The following values of formation energy, band gap on the k-point mesh and lattice parameter a were obtained from PBE+U calculations in VASP for 9 crystals of space group P4/mmm that contain zinc. Gaps under 0.1 eV are given as zero.

```
crystal     formation energy (eV/atom)  gap on the k-point mesh (eV)  a (Å)
GdY4Zn5                          -0.36                          0.00   3.59
Eu5Zn3Cd2                        -0.27                          0.00   3.89
K2ZnNiF6                         -2.75                          4.14   4.09
Na3ZnFe2F9                       -2.69                          1.74   4.13
Na2MnZnF6                        -2.80                          2.30   4.14
Rb2ZnCoF6                        -2.73                          3.11   4.19
K3Mn2ZnF9                        -2.96                          2.25   4.23
Mg6MnZnO8                        -2.74                          0.91   4.30
Cs2MnZnF6                        -2.88                          3.69   4.35
```

The table shows a tendency for the formation energy to be lower in crystals whose band gap on the k-point mesh is larger. The tendency does not hold for every pair. For K2ZnNiF6, the band gap on the k-point mesh is larger than for K3Mn2ZnF9 (4.14 eV and 2.25 eV), but the formation energy is higher (-2.75 eV/atom and -2.96 eV/atom). For the 6 crystals that contain fluorine, the band gap on the k-point mesh averages 2.87 eV. The other crystals average 0.30 eV.